### Change in volume per atom and gap between filled and empty levels of point defects in crystals that contain selenium

The table lists the change in volume per atom and gap between filled and empty levels of 19 point defects in crystals that contain selenium. All values were calculated with HISS in the unnamed plane-wave code.

```
crystal	crystal structure	defect	change in volume (%)	gap between filled and empty levels (eV)
MgSe	R3m	P-doped, cell of 24 atoms	-0.094	0.000
SnPb3Se4	Pmn2_1	Ge-doped, cell of 32 atoms	-0.599	0.300
PbSe2	I4/mcm	S-doped, cell of 24 atoms	-0.800	0.459
Sc2Se3	R-3	Sn-doped, cell of 40 atoms	0.658	0.483
CdHg2Se2S	Cmc2_1	As-doped, cell of 36 atoms	0.841	0.565
Cu3PSe4	I-42m	Mo-doped, cell of 40 atoms	1.023	1.055
Zn3Hg2Se5	R3m	Cd-doped, cell of 30 atoms	1.469	1.077
InCuSe2	I-42d	10% Sb	0.986	1.145
GaCuSe2	I-42d	Cr-doped, cell of 32 atoms	1.385	1.265
CdAg2SnSe2S2	Fmm2	O-doped, cell of 32 atoms	-2.458	1.268
InAgSe2	I-42d	S-doped, cell of 40 atoms	-0.647	1.482
CuAgHgSiSe4	I-4	Zn-doped, cell of 32 atoms	-1.364	1.539
Cu2ZnSnSe4	I-4	Li-doped, cell of 32 atoms	0.523	1.558
MgMnCr4Se8	F-43m	Ti-doped, cell of 28 atoms	0.862	1.576
Bi2SeO2	I4/mmm	C-doped, cell of 25 atoms	7.134	1.653
Ag2HgSiSe2S2	C2	O-doped, cell of 32 atoms	-1.762	1.662
SrAgBiSe3	P2_1/m	Sb-doped, cell of 24 atoms	0.172	1.721
Cd5HgSe5S	R3	Mg-doped, cell of 24 atoms	-0.723	1.848
CdSe	wurtzite	Zn-doped, cell of 36 atoms	-1.246	1.997
```

The change in volume per atom does not follow the gap between filled and empty levels in any clear way in these data. C-doped Bi2SeO2 and O-doped Ag2HgSiSe2S2 have nearly the same gap between filled and empty levels (1.653 eV and 1.662 eV). Their change in volume per atom differs clearly: 7.134 % against -1.762 %.